### Table of formation energy, maximum atomic spin moment and density of states near the Fermi level for crystals of space group R3 that contain oxygen

The table lists the formation energy, maximum atomic spin moment and density of states near the Fermi level of 8 crystals of space group R3 that contain oxygen, calculated with PBE in SIESTA 5.4.2.

| crystal | formation energy (eV/atom) | max. spin moment of an atom (μB) | DOS within 0.2 eV of the Fermi level (states/eV per atom) |
|---|---|---|---|
| V2CdGeO6 | −1.8412 | 1.4 | 0.58 |
| VCrO3 | −2.1538 | 2.6 | 0.73 |
| TiIn3O6 | −1.8745 | 0.2 | 0.34 |
| ScTi2BiO6 | −2.6106 | 0.9 | 0.43 |
| LaRu2BiO6 | −1.5346 | 0.8 | 0.62 |
| TiFe2BiO6 | −1.7445 | 3.7 | 0.79 |
| ScRu2BiO6 | −1.5085 | 0.7 | 0.55 |
| Ti2CrNiO6 | −2.4266 | 2.7 | 0.55 |

The largest maximum atomic spin moment in the table belongs to TiFe2BiO6 (3.7 μB), the smallest to TiIn3O6 (0.2 μB). In this table, maximum atomic spin moment and density of states near the Fermi level tend to rise together. Compare Ti2CrNiO6 and LaRu2BiO6: the maximum atomic spin moment is 2.7 μB for Ti2CrNiO6 and 0.8 μB for LaRu2BiO6, yet the density of states near the Fermi level of Ti2CrNiO6, 0.55 states/eV per atom, is lower than that of LaRu2BiO6, 0.62 states/eV per atom.